All values in this table were calculated with PBE, using the unnamed code. It covers the effective electron mass and volume per atom of 9 crystals of space group Amm2. It was taken into account that PBE usually overestimates volumes slightly, which makes densities slightly too low.

```
crystal	electron mass (mₑ)	volume per atom (Å³)
SrNd4PbO8	4.3	16.8
MgZnCd2S2O2	0.2	19.6
MgBe3O4	0.5	8.6
VGe2SbO6	1.4	17.0
Rb5LiS6	0.8	34.9
SnP2H5CI3	0.4	27.3
Zr2HfSiO8	0.8	11.2
Ba2TiPbO6	0.8	15.1
SrY4PbO8	0.8	15.4
```

Sorting the entries by effective electron mass did not bring any order into the volume per atom. Of the entries, 3 contain lead. Their mean effective electron mass was 2.0 mₑ, against 0.7 mₑ for the others.